Volume per atom, bulk modulus, maximum zone-centre phonon frequency without LO shift and elastic constant C44 of crystals that contain silver: calculated values

Calculations with MACE-MPA-0 in MACE gave the volume per atom, bulk modulus, maximum zone-centre phonon frequency without LO shift and elastic constant C44 of 20 crystals that contain silver, which the table reports.

```
crystal,structure,volume per atom (Å³),bulk modulus (GPa),"max. phonon at Γ, no LO shift (cm⁻¹)",C44 (GPa)
NaAg7O4,R-3m,19.071,52.4,492.58,4.36
AlAgTe2,R3m,31.955,35.3,306.19,7.76
Ag3I2Br,P-3m1,27.822,36.0,113.40,8.26
LiAgBrCl,P4/mmm,22.204,31.6,141.53,10.55
AgPb3,Cu3Au type,28.319,41.0,66.97,10.95
AgTe3,Im-3m,28.965,47.2,100.48,11.25
Na2AgSn,P6_3/mmc,26.317,28.6,164.06,11.95
In7Ag4Sn,P-43m,25.415,43.3,129.20,12.17
GaAgO2,I-42d,14.223,90.6,669.96,13.41
Al7GaAg4,R3m,19.209,70.9,236.77,13.94
Sc2AgAuO4,P-6m2,14.286,118.3,628.55,14.06
Mg2ZnAg3,R-3m,18.922,69.3,239.21,24.80
LiGa2Ag,Heusler,16.845,53.3,278.78,28.54
Cu6AgPt,P-6m2,13.231,137.0,215.66,34.18
LiGaAgPt,F-43m,15.523,97.8,317.22,36.76
NiAg2Sn,F-43m,17.078,98.7,149.42,37.19
CoAg2Sn,F-43m,16.881,99.9,160.32,49.44
ErNi4Ag,F-43m,14.006,145.1,277.14,72.76
NiAgIr6,P-6m2,14.364,291.2,204.82,72.81
Co3AgW2,R-3m,13.326,234.9,377.83,89.99
```

Ordering the crystals by bulk modulus shows that the elastic constant C44 is generally higher where the bulk modulus is higher. Compared with Na2AgSn, NaAg7O4 has a higher bulk modulus (52.4 GPa against 28.6 GPa) but an elastic constant C44 that is lower (4.36 GPa against 11.95 GPa). This pair runs against the tendency. The comparison of GaAgO2 with LiGa2Ag gives a further exception. Although the bulk modulus of GaAgO2 is higher (90.6 GPa against 53.3 GPa), its elastic constant C44 is lower than that of LiGa2Ag (13.41 GPa against 28.54 GPa). The bulk modulus ranges from 28.6 GPa for Na2AgSn to 291.2 GPa for NiAgIr6.